## Crystals of space group I-4, with calculated elastic constant C11, density and entropy at 298 K

Listed below are 9 crystals of space group I-4. For each, the elastic constant C11, density and entropy at 298 K were calculated with PET-OMAD-S, using UPET.

| crystal | C11 (GPa) | density (g/cm³) | entropy at 298 K (J/(K·mol of atoms)) |
|---|---|---|---|
| HfSnS4 | 19.7 | 4.2 | 36 |
| AlGaHgS4 | 60.6 | 4.6 | 31 |
| In2CdTe4 | 35.4 | 5.9 | 47 |
| Al2HgTe4 | 42.0 | 5.7 | 42 |
| HgAl2Se4 | 51.6 | 5.3 | 37 |
| In2HgTe4 | 32.0 | 6.5 | 49 |
| Al2HgS4 | 59.2 | 4.1 | 29 |
| BPSe4 | 53.1 | 4.5 | 31 |
| BeSO4 | 83.2 | 2.4 | 13 |

In most cases, the crystal with the higher entropy at 298 K also has the higher density. Some pairs break this pattern. Against the trend, the density of HfSnS4 is lower than that of AlGaHgS4, at 4.2 g/cm³ against 4.6 g/cm³. This holds although the entropy at 298 K of HfSnS4 is higher, at 36 J/(K·mol of atoms) against 31 J/(K·mol of atoms). The highest density in the table belongs to In2HgTe4, at 6.5 g/cm³. The lowest belongs to BeSO4, at 2.4 g/cm³. A mean density of 6.0 g/cm³ holds for the 3 crystals that contain tellurium. The remaining crystals give a mean of 4.2 g/cm³.